We calculate the net spin moment per atom, volume per atom and formation energy of 18 crystals of three elements with PBE+U, using VASP, and collect the results in the table below. The mean atomic mass is not a result of the calculations. It follows directly from the formula.

```
crystal     structure  mean atomic mass (u)  net moment per atom (μB)  volume per atom (Å³)  formation energy (eV/atom)
EuGe3Sn2         Pbcm                101.21                      1.18                  26.5                      -0.101
Eu3Ir4Ge16     I4/mmm                103.78                      0.30                  20.9                      -0.339
Eu2Ga12Ni      P4/nbm                 79.95                      0.94                  19.8                      -0.347
EuCoGe2          Immm                 89.04                      1.74                  19.5                      -0.381
K2Mn2O3        P2_1/c                 33.72                      0.00                  16.8                      -1.766
NiBi2O4      P4_2/mbc                 77.24                      0.00                  16.5                      -1.475
Gd2HfO5          Cmcm                 71.62                      0.00                  16.3                      -3.926
Eu2Zn5Ni5        Pmmm                 77.02                      1.18                  16.1                      -0.249
K3Co2F7          Fmmm                 30.68                      0.00                  15.2                      -2.732
Na5CrF8          R-3m                 22.78                      0.21                  14.8                      -3.015
Na5FeO4          Pmmn                 23.48                      0.50                  14.8                      -1.655
MgCr2F10           C2                 24.48                      0.00                  13.6                      -2.899
Ta2Ni2O7         Ima2                 53.75                      0.00                  13.4                      -2.442
NaCr2F7          C2/c                 26.00                      0.00                  13.0                      -3.061
NbV3O8             Cm                 31.14                      0.33                  12.8                      -2.639
V4Co2O13         C2/m                 27.87                      0.00                  12.6                      -1.933
GdNi8Si3         C2/c                 59.25                      0.59                  12.3                      -0.560
ScMn2O4          Imma                 31.26                      0.00                  12.2                      -2.696
```

Sort the table by mean atomic mass, and the volume per atom mostly increases along with it. Compare ScMn2O4 and Na5CrF8: the mean atomic mass is 31.26 u for ScMn2O4 and 22.78 u for Na5CrF8, while the volume per atom is 12.2 Å³ and 14.8 Å³. So ScMn2O4 has the higher mean atomic mass but a smaller volume per atom. GdNi8Si3 and Na5FeO4 also break the trend: GdNi8Si3 has the higher mean atomic mass (59.25 u against 23.48 u), yet its volume per atom is smaller (12.3 Å³ against 14.8 Å³). Split the table into the 3 crystals that contain germanium and the rest. The mean volume per atom is 22.3 Å³ in the first group and 14.7 Å³ in the second.